**Data on crystals that contain antimony: density, volume per atom and formation energy**

The table lists the density, volume per atom and formation energy of 17 crystals that contain antimony, calculated with rev-vdW-DF2 in VASP. No calculation is needed for the mean atomic mass, which follows from the formula.

| crystal | density (g/cm³) | volume per atom (Å³) | mean atomic mass (u) | formation energy (eV/atom) |
|---|---|---|---|---|
| BiSbTe2Se (Pm) | 6.904 | 31.987 | 133 | -0.2233 |
| Bi3SbTe3SeS2 (Cm) | 6.969 | 30.370 | 127 | -0.2896 |
| GeSnSb8Te14 (P2/m) | 6.381 | 32.004 | 123 | -0.1462 |
| BiSb3Te3Se3 (Cm) | 6.534 | 30.344 | 119 | -0.2150 |
| SnPbSbF (Amm2) | 7.291 | 26.572 | 117 | -0.6498 |
| Sb4Te3Se3 (C2/m) | 6.062 | 30.316 | 111 | -0.1802 |
| Bi2Sb2S3 (R-3m) | 6.565 | 27.376 | 108 | -0.3296 |
| BiSbS2I2 (Pmn2_1) | 5.949 | 30.176 | 108 | -0.5958 |
| GeSb2Se4 (R-3m) | 6.114 | 24.521 | 90 | -0.0622 |
| GaBSb2 (Aem2) | 6.179 | 21.772 | 81 | 0.4716 |
| Al3B5Sb8 (Imm2) | 4.683 | 24.579 | 69 | 0.5938 |
| Mn2SbCl (P4mm) | 4.952 | 22.390 | 67 | -0.0395 |
| ScGe2SbS5 (P3m1) | 4.079 | 21.360 | 52 | -0.8118 |
| AlBSbP (R3m) | 4.251 | 18.604 | 48 | 0.0336 |
| MnSbO3 (P4mm) | 6.057 | 12.320 | 45 | -1.4616 |
| BSbN2 (P-62m) | 5.452 | 12.226 | 40 | 0.3366 |
| B6SbN5 (P-62m) | 3.286 | 10.807 | 21 | -0.3738 |

The volume per atom is largest for GeSnSb8Te14 (32.004 Å³) and smallest for B6SbN5 (10.807 Å³). Across the table, the mean atomic mass tends to be higher in crystals whose volume per atom is larger. The tendency does not hold for BiSbS2I2 and SnPbSbF. Although the volume per atom of BiSbS2I2, 30.176 Å³, is larger than that of SnPbSbF, 26.572 Å³, its mean atomic mass of 108 u is lower than the 117 u of SnPbSbF. The 5 crystals that contain tellurium have a mean volume per atom of 31.004 Å³, the others one of 21.059 Å³.